## Calculated density of states near the Fermi level and net spin moment per atom for crystals that contain manganese

VASP 6.6.1 calculations at the LDA level gave the density of states near the Fermi level and net spin moment per atom of the 9 crystals that contain manganese listed here. All calculations use structures relaxed earlier with PBEsol. Mean atomic masses are taken from the formula and were not calculated.

<table>
<tr><th>crystal</th><th>structure</th><th>mean atomic mass (u)</th><th>DOS within 0.2 eV of the Fermi level (states/eV per atom)</th><th>net moment per atom (μB)</th></tr>
<tr><td>Mn3In2Re3C2</td><td>P4mm</td><td>97.71</td><td>0.97</td><td>0.513</td></tr>
<tr><td>Mn3Ga2Fe3</td><td>Amm2</td><td>58.97</td><td>1.08</td><td>1.089</td></tr>
<tr><td>Mn2Ni3Pd3</td><td>P4mm</td><td>75.65</td><td>1.13</td><td>1.100</td></tr>
<tr><td>MnFe</td><td>R-3m</td><td>55.39</td><td>1.66</td><td>0.000</td></tr>
<tr><td>CaZrMn2Co2</td><td>Imm2</td><td>59.84</td><td>1.16</td><td>0.625</td></tr>
<tr><td>MnCu2SnS4</td><td>I-42m</td><td>53.62</td><td>0.21</td><td>0.588</td></tr>
<tr><td>KMnCoAs2</td><td>I-4m2</td><td>60.56</td><td>0.54</td><td>0.286</td></tr>
<tr><td>MnSi</td><td>P2_13</td><td>41.51</td><td>0.90</td><td>0.354</td></tr>
<tr><td>Mn2Ni3Cu3</td><td>P4mm</td><td>59.57</td><td>0.38</td><td>1.114</td></tr>
</table>

The largest net spin moment per atom belongs to Mn2Ni3Cu3, the smallest to MnFe. There is no evident relation between net spin moment per atom and mean atomic mass in these data.